Using PySCF 2.15.1 at the HSE06 level, we calculated the minimum direct gaps of 9 crystals of space group P3m1. The results are tabulated below. The crystal structures were relaxed beforehand with PBE+D3(BJ). The calculations do not produce the mean atomic mass, which is determined by the formula of each crystal.

```
crystal,minimum direct gap (eV),mean atomic mass (u)
SiSeS,2.28,46.4
WMoSe2S2,2.03,83.6
Hf2SeS3,2.21,88.7
PtSnSe2S2,1.59,89.3
Al2Tl2Se3S,1.36,91.5
As2Te2ICl,1.26,94.6
Sb2Te2ICl,0.98,110.2
WMoTe2Se2,1.64,115.5
Bi2Te2ICl,1.44,139.3
```

The minimum direct gap and the mean atomic mass broadly move in opposite directions: crystals with a larger minimum direct gap mostly show a lower mean atomic mass. For WMoTe2Se2 and Al2Tl2Se3S the pattern is reversed: WMoTe2Se2 has the larger minimum direct gap (1.64 eV vs 1.36 eV) but the higher mean atomic mass (115.5 u vs 91.5 u).

The 6 crystals that contain selenium have a mean minimum direct gap of 1.85 eV, compared with 1.23 eV for the rest. The largest minimum direct gap in the table belongs to SiSeS, at 2.28 eV, and the smallest to Sb2Te2ICl, at 0.98 eV. In the series As2Te2ICl 1.26 eV, Sb2Te2ICl 0.98 eV, Bi2Te2ICl 1.44 eV, where only one element changes down a group, the minimum direct gap does not change in a single direction.